# Crystals that contain sulfur: calculated lattice thermal conductivity at 300 K, transverse speed of sound and volume per atom

This table gives lattice thermal conductivity at 300 K, transverse speed of sound and volume per atom for 7 crystals that contain sulfur. The values are not measured. They were calculated with PET-OMat-S, using UPET. The mean atomic mass follows from the chemical formula alone, so it is not a calculated result.

| crystal | mean atomic mass (u) | lattice thermal conductivity at 300 K (W/(m K)) | transverse speed of sound (km/s) | volume per atom (Å³) |
|---|---|---|---|---|
| ZnBeS2 (P-4m2) | 34.63 | 23.82 | 3.7 | 17.195 |
| Mg2SeS (P-4m2) | 39.91 | 16.50 | 2.5 | 24.974 |
| CuInS2 (I-42d) | 60.62 | 7.22 | 2.3 | 21.727 |
| Li8Se3S (Pm-3m) | 27.04 | 5.70 | 3.1 | 17.370 |
| K6SeS2 (I4/mmm) | 41.96 | 1.85 | 2.1 | 36.062 |
| CdHg2S3 (Imm2) | 101.63 | 1.28 | 1.7 | 26.689 |
| GaCuHg2S4 (I-4) | 82.84 | 1.28 | 2.0 | 22.667 |

The transverse speed of sound and the mean atomic mass tend to move in opposite directions: a higher transverse speed of sound usually goes with a lower mean atomic mass. The tendency does not hold for ZnBeS2 and Li8Se3S. For ZnBeS2, the transverse speed of sound is 3.7 km/s and the mean atomic mass is 34.63 u. For Li8Se3S, they are 3.1 km/s and 27.04 u. So ZnBeS2 has the higher transverse speed of sound but the higher mean atomic mass. The transverse speed of sound is highest for ZnBeS2, at 3.7 km/s, and lowest for CdHg2S3, at 1.7 km/s.